# Calculated defect formation energy and density of states near the Fermi level for point defects in crystals that contain selenium

This table holds calculated defect formation energy and density of states near the Fermi level for 14 point defects in crystals that contain selenium. The calculations used PBE and were run in CP2K.

```
crystal        crystal structure                                             defect  defect formation energy (eV)  DOS within 0.4 eV of the Fermi level (states/eV per atom)
TiSe                        Pnma                       Ti vacancy, cell of 31 atoms                           1.1                                                      0.725
Ti5TlSe8                    C2/m                  Tl interstitial, cell of 29 atoms                           2.0                                                      0.667
PdSe2                       Pa-3                       Pd vacancy, cell of 23 atoms                           0.7                                                      0.575
LaSe                   rock salt                  La interstitial, cell of 33 atoms                           5.5                                                      0.545
NiAsSe                     P2_13                       Ni vacancy, cell of 23 atoms                           1.6                                                      0.446
GeSb2Te3Se                   R3m                  Sb interstitial, cell of 29 atoms                           1.5                                                      0.437
Nb2Se3                    P2_1/m                  Se interstitial, cell of 31 atoms                           3.3                                                      0.437
CdPd5Se                   P4/mmm        Pd vacancy (12-fold site), cell of 27 atoms                           1.3                                                      0.412
TaMoSe4                        –                Ta vacancy, sheet, cell of 35 atoms                           5.2                                                      0.398
Pt3Te5Se                      R3         Te vacancy (site 2 of 3), cell of 35 atoms                           1.6                                                      0.395
Hf6Ta2TeSe14S                  –  Hf vacancy (site 4 of 4), sheet, cell of 23 atoms                           5.1                                                      0.293
PtTeSe                         –  Te vacancy (site 1 of 3), sheet, cell of 35 atoms                           2.1                                                      0.274
TaSn2Se3S3                     –  Se vacancy (site 1 of 3), sheet, cell of 26 atoms                           1.1                                                      0.242
YPbPSe                    P4/mmm                   Y interstitial, cell of 33 atoms                           2.0                                                      0.234
```

The highest density of states near the Fermi level in the table belongs to the Ti vacancy in TiSe (0.725 states/eV per atom), the lowest to the Y interstitial in YPbPSe (0.234 states/eV per atom). The defect formation energy does not follow the density of states near the Fermi level in any clear way here. For the Ta vacancy in TaMoSe4 the defect formation energy is 5.2 eV and for the Te vacancy in Pt3Te5Se it is 1.6 eV, a clear difference, even though their density of states near the Fermi level values, 0.398 states/eV per atom and 0.395 states/eV per atom, are nearly the same. The mean density of states near the Fermi level is 0.311 states/eV per atom for the 3 crystals that contain tantalum and 0.468 states/eV per atom for all other crystals in the table. All defects here are neutral. Their energies refer to atoms exchanged with the pure elements.